Crystals that contain sulfur, calculated minimum direct gaps

The minimum direct gaps given here for 14 crystals that contain sulfur come from G0W0@PBE calculations in VASP. Geometries come from a prior relaxation with PBEsol. Mean atomic masses follow from the formulas, not from the calculations.

```
crystal            structure  minimum direct gap (eV)  mean atomic mass (u)
Zn3SeS2                 P3m1                      2.7                  56.5
LiInS2                  P3m1                      2.0                  46.5
Rb2Pt3S4                Fmmm                      2.5                  98.3
ZnCd2S3                 P3m1                      2.1                  64.4
CdS                   P6_3mc                      1.9                  72.2
Tl2SnAs2S6               P-3                      1.9                  79.1
Sr2MgSO6               Fm-3m                      4.6                  32.8
InTlS2              P6_3/mmc                      1.8                  95.8
MgZn2S3                 P3m1                      3.6                  41.9
RbInS2                 I-42d                      3.2                  66.1
Na3SbS4                I-43m                      3.4                  39.9
SrHfS3      cubic perovskite                      1.7                  72.5
ZnS                   P6_3mc                      3.4                  48.7
AlInS3                   R3c                      2.7                  47.6
```

Where the mean atomic mass is higher, the minimum direct gap is mostly smaller. RbInS2 is an exception: its mean atomic mass is higher than that of LiInS2 (66.1 u against 46.5 u), yet its minimum direct gap is larger (3.2 eV against 2.0 eV). Of these crystals, Sr2MgSO6 has the largest minimum direct gap, at 4.6 eV, and SrHfS3 the smallest minimum direct gap, at 1.7 eV.